Crystals of space group P3: calculated mean nearest-neighbour distance and formation energy

The mean nearest-neighbour distance and formation energy of 6 crystals of space group P3 were determined by SevenNet-l3i5 calculations in SevenNet and are presented below.

\begin{tabular}{lrr}
\hline
crystal & mean nearest-neighbour distance (Å) & formation energy (eV/atom) \\
\hline
SiGe2SnO8 & 1.71 & -1.80 \\
Si3SnO8 & 1.65 & -2.40 \\
TiSi3O8 & 1.64 & -2.84 \\
Cd6Te4SeS & 2.72 & -0.51 \\
Si2GeSnO8 & 1.69 & -2.10 \\
Si3CO8 & 1.52 & -2.26 \\
\hline
\end{tabular}

In general, the formation energy is higher where the mean nearest-neighbour distance is larger, although the relation is not strict. This tendency is not without exceptions. Although Si3SnO8 has the larger mean nearest-neighbour distance (1.65 Å against 1.52 Å for Si3CO8), its formation energy of -2.40 eV/atom is lower than that of Si3CO8, -2.26 eV/atom. The highest formation energy in the table, -0.51 eV/atom, belongs to Cd6Te4SeS, and the lowest, -2.84 eV/atom, to TiSi3O8.